# Calculated distance to the site's neighbours, change in volume per atom and maximum gap near the Fermi level of chlorine-doped crystals

Below you will find 14 chlorine-doped crystals, together with their distance to the site's neighbours, change in volume per atom and maximum gap near the Fermi level. These numbers were calculated using VASP and r2SCAN.

| crystal | crystal structure | defect | mean distance to neighbours (Å) | change in volume (%) | max. gap near the Fermi level (eV) |
|---|---|---|---|---|---|
| Al2GaF9 | Cmmm | Cl-doped, cell of 24 atoms | 2.178 | 4.50 | 5.375 |
| KLaTi2O6 | P4/mmm | Cl-doped, cell of 40 atoms | 2.312 | 3.43 | 2.401 |
| Cs2Al2As2O7 | Imm2 | Cl-doped, cell of 26 atoms | 2.315 | 5.74 | 3.701 |
| MgZn5O6 | C222 | Cl-doped, cell of 24 atoms | 2.377 | 5.97 | 1.531 |
| Na2Zn2O3 | P4_32_12 | Cl-doped, cell of 28 atoms | 2.380 | 7.07 | 1.733 |
| BaSr2Ti3O9 | P-3m1 | Cl-doped, cell of 30 atoms | 2.415 | 4.38 | 2.134 |
| KNbO3 | Amm2 | Cl-doped, cell of 40 atoms | 2.500 | 2.72 | 2.001 |
| Zn3Se2S | P3m1 | Cl-doped, cell of 24 atoms | 2.585 | 2.97 | 1.726 |
| ZnCdTe2 | P3m1 | Cl-doped, cell of 36 atoms | 2.775 | -0.15 | 1.006 |
| MgZnTe2 | P-4m2 | Cl-doped, cell of 32 atoms | 2.827 | 0.50 | 1.964 |
| Pb2SeS | P4/nmm | Cl-doped, cell of 32 atoms | 3.151 | 0.87 | 0.432 |
| LaCuSO | P4/nmm | Cl-doped, cell of 32 atoms | 3.222 | 4.20 | 1.466 |
| Sc2SeO2 | I4/mmm | Cl-doped, cell of 25 atoms | 3.342 | 0.00 | 2.248 |
| K2S | antifluorite | Cl-doped, cell of 24 atoms | 3.375 | 2.95 | 2.438 |

As a rule, crystals with a larger distance to the site's neighbours have a smaller change in volume per atom, though there are exceptions. Not every pair follows this. The change in volume per atom of Cl-doped K2S (2.95 %) is larger than that of Cl-doped ZnCdTe2 (-0.15 %), even though Cl-doped K2S has a larger distance to the site's neighbours, 3.375 Å against 2.775 Å.